Crystals that contain sulfur: calculated net spin moment per atom and degree of spin polarisation near the Fermi level

Below we give the net spin moment per atom and degree of spin polarisation near the Fermi level for 9 crystals that contain sulfur, as calculated with LDA in GPAW. A preceding relaxation with rVV10 provides the crystal structures used here. We obtain the mean atomic mass from the chemical formula, not from the calculations.

| crystal | net moment per atom (μB) | degree of spin polarisation (%) | mean atomic mass (u) |
|---|---|---|---|
| ReSn2S6 (P-3m1) | 0.071 | 27.27 | 68 |
| TiVS4 (P-3m1) | 0.122 | 11.99 | 38 |
| Ga2CoS4 (P-3m1) | 0.143 | 97.16 | 47 |
| VSnS4 (P-3m1) | 0.169 | 89.45 | 50 |
| HfVS4 (P-3m1) | 0.169 | 87.85 | 60 |
| ZrVS4 (P-3m1) | 0.171 | 85.45 | 45 |
| CrGa2S4 (P-3m1) | 0.481 | 47.60 | 46 |
| MnGa2S4 (P-3m1) | 0.685 | 32.15 | 46 |
| Fe2P2Se3S3 (Cm) | 0.760 | 50.75 | 51 |

We find no clear trend linking the degree of spin polarisation near the Fermi level to the mean atomic mass across these crystals.